# Calculated minimum direct gap, ionisation energy and electron affinity for films with (110) faces

For 8 films with (110) faces we computed the minimum direct gap, ionisation energy and electron affinity with PBE in GPAW 26.7.0, and the results are collected in the table.

```
crystal        crystal structure                    film  minimum direct gap (eV)  ionisation energy (eV)  electron affinity (eV)
HfC(110)             zinc blende                  14.3 Å                     0.39                     3.2                     3.0
SiC(110)             zinc blende        14.0 Å, H-capped                     1.75                     5.1                     3.4
Al2Ga3N5(110)                  –  8 Å, Al at the surface                     1.88                     5.3                     3.9
CdS(110)             zinc blende                  14.5 Å                     1.41                     6.0                     4.6
HfSnS4(110)                 Imma                   7.8 Å                     0.87                     6.2                     5.4
KNaCl2(110)                    –  9 Å, Na at the surface                     4.04                     6.3                     2.3
SiS2(110)                  I-42d                   7.6 Å                     2.37                     6.8                     4.4
Ta2O5(110)                  Cmmm                   3.7 Å                     2.86                     6.8                     3.9
```

For HfSnS4(110) the ionisation energy is 6.2 eV, for KNaCl2(110) it is 6.3 eV, almost the same. Their minimum direct gap, on the other hand, is 0.87 eV and 4.04 eV. Crystals with a higher ionisation energy tend to have a larger minimum direct gap as well, though this is not a strict rule. An example that breaks the trend is HfSnS4(110), which has a higher ionisation energy than SiC(110) (6.2 eV and 5.1 eV) but a minimum direct gap that is smaller (0.87 eV and 1.75 eV).